All 9 films that contain mercury in the table were run with PBEsol in GPAW 26.7.0, and the columns give mean nearest-neighbour distance and ionisation energy.

<table>
<tr><th>crystal</th><th>crystal structure</th><th>film</th><th>mean nearest-neighbour distance (Å)</th><th>ionisation energy (eV)</th></tr>
<tr><td>Zn3HgS4(010)</td><td>Cm</td><td>7.7 Å</td><td>2.296</td><td>6.05</td></tr>
<tr><td>ZnHgS2(11-20)</td><td>R3m</td><td>5.9 Å</td><td>2.322</td><td>5.85</td></tr>
<tr><td>ZnHgTeSe(11-20)</td><td>R3m</td><td>4.3 Å</td><td>2.480</td><td>5.39</td></tr>
<tr><td>Hg2PBr(11-20)</td><td>R3m</td><td>4.3 Å</td><td>2.480</td><td>5.82</td></tr>
<tr><td>MgHg2SeS2(100)</td><td>I-4m2</td><td>6.3 Å</td><td>2.487</td><td>5.45</td></tr>
<tr><td>Hg2SeS(11-20)</td><td>P3m1</td><td>6.4 Å</td><td>2.521</td><td>5.68</td></tr>
<tr><td>MnHgTeSe(11-20)</td><td>P3m1</td><td>8.8 Å</td><td>2.546</td><td>4.78</td></tr>
<tr><td>Zn2HgTe3(11-20)</td><td>P3m1</td><td>8.8 Å</td><td>2.620</td><td>5.12</td></tr>
<tr><td>MnHgTe2(11-20)</td><td>R3m</td><td>4.5 Å</td><td>2.664</td><td>4.50</td></tr>
</table>

Crystals with a larger mean nearest-neighbour distance mostly have a lower ionisation energy, though not in every case. Hg2SeS(11-20) goes against this: its mean nearest-neighbour distance is larger than that of ZnHgTeSe(11-20) (2.521 Å against 2.480 Å), yet its ionisation energy is higher, 5.68 eV against 5.39 eV.

Averaged over the 4 crystals that contain tellurium, the ionisation energy is 4.95 eV, compared with 5.77 eV for the rest. The highest ionisation energy in the table belongs to Zn3HgS4(010) at 6.05 eV, and the lowest to MnHgTe2(11-20) at 4.50 eV.